**Results for point defects in crystals that contain silicon: distance to the site's neighbours and change in volume per atom**

For 14 point defects in crystals that contain silicon, we calculated the distance to the site's neighbours and change in volume per atom with GFN1-xTB, using tblite. The results are collected in the table.

\begin{tabular}{lrrrr}
\hline
crystal & crystal structure & defect & mean distance to neighbours (Å) & change in volume (\%) \\
\hline
Si4Ge9Sn3 & P3m1 & 25\% B & 2.3017 & -5.83 \\
Si3Ge3Sn4 & Imm2 & 25\% Al & 2.5259 & -3.32 \\
Si3Ge5Sn2 & Cm & B-doped, cell of 30 atoms & 2.1871 & -2.94 \\
Si2Ge3Sn & P3m1 & B-doped, cell of 36 atoms & 2.2262 & -2.43 \\
Si2Sn & I-4m2 & Al-doped, cell of 30 atoms & 2.4306 & -2.08 \\
SiGe5 & Imm2 & 11.1\% B & 2.2467 & -1.60 \\
SiGe3Sn2 & P3m1 & In-doped, cell of 36 atoms & 2.6763 & -0.99 \\
SiGe2Sn3 & Imm2 & 10\% As & 2.6208 & -0.12 \\
SiGeSn2 & R3m & 6.25\% Sb & 2.6269 & 0.25 \\
SiGe3 & P-4m2 & In-doped, cell of 32 atoms & 2.6918 & 0.44 \\
SiGe5Sn2 & R3m & 12.5\% Bi & 2.6801 & 0.71 \\
SiGe & P-3m1 & 4.17\% Pb & 2.6680 & 1.45 \\
Si3Ge & R3m & 8.33\% Ga, +1\% biaxial strain in the (0001) plane & 2.4719 & 1.68 \\
Si3Ge4Sn & Amm2 & 25\% Bi, −2.4\% biaxial strain in the (010) plane & 2.7545 & 5.55 \\
\hline
\end{tabular}

- As a tendency, a crystal with a larger change in volume per atom also has a larger distance to the site's neighbours.
- Si3Ge with 8.33% Ga and In-doped SiGe3Sn2 go against this tendency. The change in volume per atom is 1.68 % for Si3Ge with 8.33% Ga and -0.99 % for In-doped SiGe3Sn2, so it is larger for Si3Ge with 8.33% Ga, but the distance to the site's neighbours of Si3Ge with 8.33% Ga is smaller: 2.4719 Å compared with 2.6763 Å.
- Comparing SiGe5 with 11.1% B with Si3Ge3Sn4 with 25% Al gives another case of this kind. Of the two, SiGe5 with 11.1% B has the larger change in volume per atom (-1.60 %, compared with -3.32 %), yet its distance to the site's neighbours (2.2467 Å) is smaller than that of Si3Ge3Sn4 with 25% Al (2.5259 Å).
- With 5.55 %, the change in volume per atom of Si3Ge4Sn with 25% Bi is the largest in this table. The change in volume per atom of Si4Ge9Sn3 with 25% B, -5.83 %, is the smallest.